Values of maximum zone-centre phonon frequency without LO shift, mean nearest-neighbour distance and band gap for crystals of space group I-42m

Calculated maximum zone-centre phonon frequency without LO shift, mean nearest-neighbour distance and band gap are given here for 15 crystals of space group I-42m. The method is r2SCAN, and the program is the unnamed code. Mean atomic masses come from the chemical formula alone.

| crystal | max. phonon at Γ, no LO shift (cm⁻¹) | mean nearest-neighbour distance (Å) | mean atomic mass (u) | band gap (eV) |
|---|---|---|---|---|
| Al4CN2O | 838.59 | 1.907 | 20.5 | 2.478 |
| BaCaTi2O6 | 794.16 | 2.100 | 36.9 | 2.381 |
| SrAl2SnO6 | 766.04 | 1.980 | 35.6 | 1.495 |
| ZrHf3O8 | 717.81 | 2.060 | 62.9 | 5.036 |
| ZnGa2SnN4 | 672.96 | 1.982 | 47.4 | 1.082 |
| ZnAl2Se4 | 408.21 | 2.417 | 62.2 | 2.688 |
| Zr2HfTiS8 | 405.94 | 2.439 | 55.4 | 0.997 |
| Al4SbAsP2 | 400.01 | 2.441 | 45.8 | 1.253 |
| KMg2GaS4 | 359.97 | 2.421 | 35.7 | 3.353 |
| MgAg2SnS4 | 340.82 | 2.458 | 60.9 | 0.971 |
| KMg2InS4 | 332.96 | 2.537 | 41.3 | 2.940 |
| CdAu2SiTe4 | 329.70 | 2.642 | 130.6 | 0.000 |
| AlAgHg2Te4 | 294.59 | 2.711 | 130.8 | 0.508 |
| MgAg2SnSe4 | 280.03 | 2.587 | 84.3 | 0.468 |
| MgAg2SnTe4 | 248.48 | 2.789 | 108.6 | 0.399 |

Crystals with a higher maximum zone-centre phonon frequency without LO shift mostly have a smaller mean nearest-neighbour distance. The rule has exceptions. One exception is BaCaTi2O6. Its maximum zone-centre phonon frequency without LO shift of 794.16 cm⁻¹ exceeds the 672.96 cm⁻¹ of ZnGa2SnN4. Its mean nearest-neighbour distance, 2.100 Å, is nevertheless larger than the 1.982 Å of ZnGa2SnN4. The maximum zone-centre phonon frequency without LO shift falls steadily along MgAg2SnS4 340.82 cm⁻¹, MgAg2SnSe4 280.03 cm⁻¹, MgAg2SnTe4 248.48 cm⁻¹. In this series one element moves down its group. The maximum zone-centre phonon frequency without LO shift is highest for Al4CN2O (838.59 cm⁻¹). It is lowest for MgAg2SnTe4 (248.48 cm⁻¹).